Calculated substitution energy and maximum atomic spin moment for bismuth-doped crystals

Each of the 7 bismuth-doped crystals in the table has its substitution energy and maximum atomic spin moment listed, as calculated with PBEsol in SIESTA 5.4.2.

```
crystal     crystal structure                                                               defect  substitution energy (eV)  max. spin moment of an atom (μB)
Sr3ZrTi2O9              P-3m1                                           Bi-doped, cell of 45 atoms                      9.07                             0.178
LiTaGeO5                 C2/c                                           Bi-doped, cell of 32 atoms                      3.42                             0.212
SnSiO4                 C222_1                                           Bi-doped, cell of 24 atoms                      2.33                             0.258
Al2Fe3Si3                 P-1                                           Bi-doped, cell of 32 atoms                      4.64                             0.378
MgTe                     Imm2  Bi-doped, +0.5% biaxial strain in the (110) plane, cell of 32 atoms                      2.75                             0.446
Mn2CrTe3                 C2/m                                           Bi-doped, cell of 24 atoms                      0.75                             4.154
MnSnO3                    R3c                                           Bi-doped, cell of 40 atoms                      1.03                             4.412
```

There is a tendency for the substitution energy to be lower in crystals whose maximum atomic spin moment is larger. An exception appears with Bi-doped Al2Fe3Si3 (maximum atomic spin moment 0.378 μB, substitution energy 4.64 eV) and Bi-doped LiTaGeO5 (maximum atomic spin moment 0.212 μB, substitution energy 3.42 eV): the crystal with the larger maximum atomic spin moment, Bi-doped Al2Fe3Si3, has the higher substitution energy. Defects are neutral throughout, and each energy is for atoms exchanged with the pure elements.